### Computed values of electron affinity, ionisation energy, mean nearest-neighbour distance and band gap for films that contain oxygen

Calculations with PBEsol in the unnamed plane-wave code give the electron affinity, ionisation energy, mean nearest-neighbour distance and band gap listed below for 11 films that contain oxygen.

| crystal | crystal structure | film | electron affinity (eV) | ionisation energy (eV) | mean nearest-neighbour distance (Å) | band gap (eV) |
|---|---|---|---|---|---|---|
| Ge2SnO6(001) | C2/c | 10.6 Å | 6.01 | 7.23 | 1.80 | 1.2 |
| YGaO3(001) | C2/m | 12.0 Å | 4.73 | 6.58 | 1.91 | 1.8 |
| CdSO4(100) | Pmn2_1 | 13.0 Å | 4.68 | 7.65 | 1.61 | 3.0 |
| SrBiIO2(100) | Cmcm | 11.7 Å | 4.42 | 6.01 | 2.44 | 1.6 |
| MgZn3O4(010) | Cm | 6.5 Å | 4.10 | 5.90 | 1.90 | 1.8 |
| TaNbO5(010) | P2_1/m | 3.8 Å | 3.99 | 6.77 | 1.85 | 2.8 |
| MgZnO2(010) | C2/m | 6.0 Å | 3.88 | 4.93 | 1.99 | 1.0 |
| Zn2GaNO2(100) | Cmc2_1 | 4.8 Å | 3.85 | 5.55 | 1.90 | 1.7 |
| ThGeO4(100) | I4_1/amd | 10.9 Å | 3.40 | 7.04 | 1.85 | 3.6 |
| Mg3ZnO4(11-20) | R-3m | 6.0 Å | 3.32 | 4.81 | 2.00 | 1.5 |
| CaLi2SiO4(100) | I-42m | 7.5 Å | 3.21 | 6.94 | 1.79 | 3.7 |

The ionisation energy broadly runs against the mean nearest-neighbour distance: where the mean nearest-neighbour distance is larger, the ionisation energy is mostly lower. The tendency does not hold for every pair. For SrBiIO2(100), the mean nearest-neighbour distance is larger than for MgZnO2(010) (2.44 Å and 1.99 Å), but the ionisation energy is higher (6.01 eV and 4.93 eV). The largest mean nearest-neighbour distance in the table belongs to SrBiIO2(100), at 2.44 Å, and the smallest to CdSO4(100), at 1.61 Å.